The table covers 9 crystals of space group R-3m. Their formation energy and density were obtained from calculations with PET-OMAD-S in UPET. Mean atomic masses are taken from the chemical formula, not calculated.

| crystal | formation energy (eV/atom) | mean atomic mass (u) | density (g/cm³) |
|---|---|---|---|
| TiNb2B6 | −0.91 | 33 | 6.21 |
| GaAlN2 | −0.77 | 31 | 5.85 |
| ScNbC2 | −0.68 | 40 | 5.85 |
| MgCdS2 | −1.00 | 50 | 4.48 |
| SiSn | 0.21 | 73 | 4.60 |
| Ti2CN | −1.50 | 30 | 5.29 |
| YSc3As4 | −1.45 | 65 | 5.23 |
| Sn2SeS | −0.45 | 87 | 5.80 |
| In2PN | 0.21 | 69 | 6.99 |

Across the table, formation energy and mean atomic mass largely rise together. GaAlN2 has a higher formation energy than YSc3As4, −0.77 eV/atom against −1.45 eV/atom, but a lower mean atomic mass, 31 u against 65 u. This runs against the trend.